We calculated the volume per atom, net spin moment per atom and Fermi velocity of 7 crystals of two elements. The method was PBEsol, and the program was VASP. The results fill the table below. One column needs no calculation. The mean atomic mass comes straight from the formula.

```
crystal            volume per atom (Å³)  net moment per atom (μB)  mean atomic mass (u)  mean Fermi velocity (×10⁵ m/s)
TbTe (rock salt)                   29.0                     2.790                   143                            0.75
Fe2Pd (CdI2 type)                  12.7                     1.927                    73                            2.70
CoCu (C2/m)                        10.9                     0.768                    61                            3.02
CoNi3 (Cmmm)                       10.4                     0.882                    59                            2.45
Mn3Ga (I4/mmm)                     11.9                     0.404                    59                            2.82
VCo (CsCl type)                    11.7                     0.909                    55                            2.61
MnS (wurtzite)                     21.2                     2.445                    43                            1.77
```

There is a clear trend. A larger net spin moment per atom tends to come with a larger volume per atom. A few crystals may break it. The tendency does not hold for CoNi3 and Mn3Ga. With 0.882 μB against 0.404 μB, CoNi3 has the larger net spin moment per atom, but with 10.4 Å³ against 11.9 Å³, its volume per atom is smaller.